**Mean nearest-neighbour distance and surface energy in films that contain indium**

The table holds calculated mean nearest-neighbour distance and surface energy. It covers 8 films that contain indium. The calculations used MACE-MPA-0 in MACE.

```
crystal             crystal structure    film  mean nearest-neighbour distance (Å)  surface energy (J/m²)
InAgSe2(110)                    I-42d   4.3 Å                                2.569                    0.3
Al3In2Sb4As(11-20)                R3m   8.9 Å                                2.652                    0.4
In3Sb2As(010)                    Imm2  13.5 Å                                2.736                    0.4
AlInO3(11-20)                     R3c   7.7 Å                                1.913                    1.2
Ga2In3Te3Se2(001)                C2/m  13.5 Å                                2.765                    0.2
AlInP2(010)                        Cm   6.0 Å                                2.401                    0.6
ScInN2(110)                    P4/mmm  11.5 Å                                2.250                    1.0
InN(10-10)                   wurtzite   6.2 Å                                2.112                    1.2
```

There is a negative tendency. Where the mean nearest-neighbour distance is larger, the surface energy is mostly lower. Not every pair fits. For In3Sb2As(010) the mean nearest-neighbour distance is 2.736 Å and the surface energy is 0.4 J/m². For InAgSe2(110) they are 2.569 Å and 0.3 J/m². The surface energy of In3Sb2As(010) is higher, although its mean nearest-neighbour distance is larger.